**Work function and density of states near the Fermi level of sheets that contain selenium**

The table below lists the work function and density of states near the Fermi level of 10 sheets that contain selenium. I calculated all values with PBEsol in GPAW 26.7.0. The crystal structures come from an earlier relaxation with PBE+D3(BJ).

| crystal | form | work function (eV) | DOS within 0.2 eV of the Fermi level (states/eV per atom) |
|---|---|---|---|
| ZrHf2Te3Se3 | 2 layers | 4.979 | 0.204 |
| TaSe2 | 4 layers | 5.497 | 0.784 |
| TiSnSe4 | 2 layers | 5.776 | 0.229 |
| TiSnSe2S2 | 2 layers | 5.900 | 0.244 |
| ZrTeSe | parallel, Se over Te | 4.989 | 0.258 |
| NbSe2 | 3 layers | 5.598 | 0.868 |
| VSnSe4 | 2 layers | 5.367 | 0.476 |
| TiSe2 | 4 layers | 5.406 | 0.308 |
| TaWSe4 | 2 layers | 5.405 | 0.546 |
| TaNbSe2S2 | single layer | 5.767 | 0.712 |

I find no clear connection between density of states near the Fermi level and work function among these crystals. I split the table into the 3 crystals that contain titanium and the remaining ones. Their mean work functions are 5.694 eV and 5.372 eV. The largest work function in the table belongs to TiSnSe2S2 (5.900 eV), the smallest to ZrHf2Te3Se3 (4.979 eV).